# Crystals that contain barium: net spin moments per atom

We calculated the net spin moments per atom of 14 crystals that contain barium with PBE, using SIESTA. The table collects the results. The geometries come from an earlier relaxation with PBEsol, not from the method used for the values. Mean atomic mass is given for reference. It is determined by the formula, not computed.

| crystal | structure | net moment per atom (μB) | mean atomic mass (u) |
|---|---|---|---|
| Ba2CuB6O12 | R-3 | 0.05 | 28.34 |
| BaTi3O6 | P4/mmm | 0.17 | 37.69 |
| BaSrCr2O6 | Fm-3m | 0.40 | 42.49 |
| BaSrMn2O6 | P-6m2 | 0.60 | 43.08 |
| BaMnO3 | P6_3cm | 0.60 | 48.05 |
| Ba2MnFeO6 | P4/mmm | 0.68 | 48.14 |
| BaRuO3 | cubic perovskite | 0.34 | 57.28 |
| Ba2MnCdO4 | P4/mmm | 0.00 | 63.25 |
| Ba2Mn2As2O | P6_3/mmc | 1.39 | 78.63 |
| Ba2Mn2Sb2O | P6_3/mmc | 1.38 | 92.01 |
| BaRu2Sb2S | P4/mmm | 0.23 | 102.51 |
| BaFe4Sb12 | Im-3 | 0.11 | 107.17 |
| BaMnSn2 | I4/mmm | 0.00 | 107.42 |
| BaMnAu2 | P4/mmm | 1.06 | 146.55 |

Of the crystals here, 8 contain manganese. The net spin moment per atom averages 0.71 μB among them and 0.22 μB among the rest. Knowing the mean atomic mass of a crystal in this table tells us little about its net spin moment per atom.